### Band gaps of crystals that contain chlorine from calculation

In a series of VASP calculations with G0W0@PBEsol, the band gaps were determined for 16 crystals that contain chlorine, and the table summarizes the outcome. All calculations start from crystal structures that had been relaxed beforehand with PBE+D3(BJ). The mean atomic mass in the table is not a result of the calculations but follows directly from the chemical formula.

```
crystal,structure,band gap (eV),mean atomic mass (u)
Sb2Te2ICl,P3m1,0.983,110.18
As2Te2ICl,P3m1,1.024,94.57
InTeCl,P6_3mc,1.229,92.62
BiTeCl,P6_3mc,1.708,124.01
GaCuCl4,P2/m,1.809,45.84
Sc2Te2ICl,P3m1,1.887,84.58
Ag2ICl,P4mm,2.233,94.52
Au2BrCl,I-4m2,2.238,127.32
YTeCl,P6_3mc,2.385,83.99
NbS2Cl2,C2/m,2.440,45.59
GaAuCl4,C2/m,2.574,68.08
CdHgCl4,P-4m2,3.333,75.80
BiClO,P4/nmm,3.586,86.81
TiCl4,P2/c,4.765,37.93
BeBrCl,Ima2,8.264,41.46
BeCl2,Ibam,9.171,26.64
```

Of all the crystals listed, BeCl2 shows the largest band gap (9.171 eV) and Sb2Te2ICl the smallest (0.983 eV). On the whole, the band gap is smaller where the mean atomic mass is higher, even if not every pair of crystals follows this pattern. Not all crystals follow the trend, as Au2BrCl and InTeCl show. The mean atomic mass is higher for Au2BrCl (127.32 u versus 92.62 u), but the band gap of Au2BrCl, 2.238 eV, is larger than that of InTeCl, 1.229 eV. Splitting the table into the 6 crystals that contain tellurium and the rest, we obtain mean band gap values of 1.536 eV and 4.041 eV, respectively.